The table below lists the Young's modulus and elastic constant C13 of 15 crystals of space group P-3m1, calculated with PBEsol in Quantum ESPRESSO.

\begin{tabular}{lrr}
\hline
crystal & Young's modulus (GPa) & C13 (GPa) \\
\hline
VMoC2 & 506 & 255 \\
Zr2TaC2N & 468 & 178 \\
IrRu & 467 & 217 \\
AlGa2N3 & 413 & 83 \\
HfNbC2 & 386 & 113 \\
RuMoN2 & 333 & 284 \\
Y2InN3 & 241 & 93 \\
Ca2MgO3 & 200 & 67 \\
Al3NiCu2 & 164 & 74 \\
La2O3 & 118 & 87 \\
BaCa2S3 & 85 & 38 \\
CaCd2As2 & 80 & 31 \\
BaCa2F6 & 76 & 55 \\
SrAg2S2 & 71 & 45 \\
SrCa2Te3 & 60 & 27 \\
\hline
\end{tabular}

- The Young's modulus is highest for VMoC2, where it reaches 506 GPa, and lowest for SrCa2Te3, where it comes to 60 GPa.
- In most cases, a crystal with a higher elastic constant C13 also has a higher Young's modulus, though this should be read as a tendency rather than a strict rule.
- Looking closely, RuMoN2 and Zr2TaC2N do not fit the pattern. The elastic constant C13 is 284 GPa for RuMoN2 and 178 GPa for Zr2TaC2N, while the Young's modulus is 333 GPa for RuMoN2 and 468 GPa for Zr2TaC2N, so the Young's modulus of RuMoN2 is lower.
- The 3 crystals that contain carbon have a mean Young's modulus of 453 GPa, while the remaining ones average 192 GPa.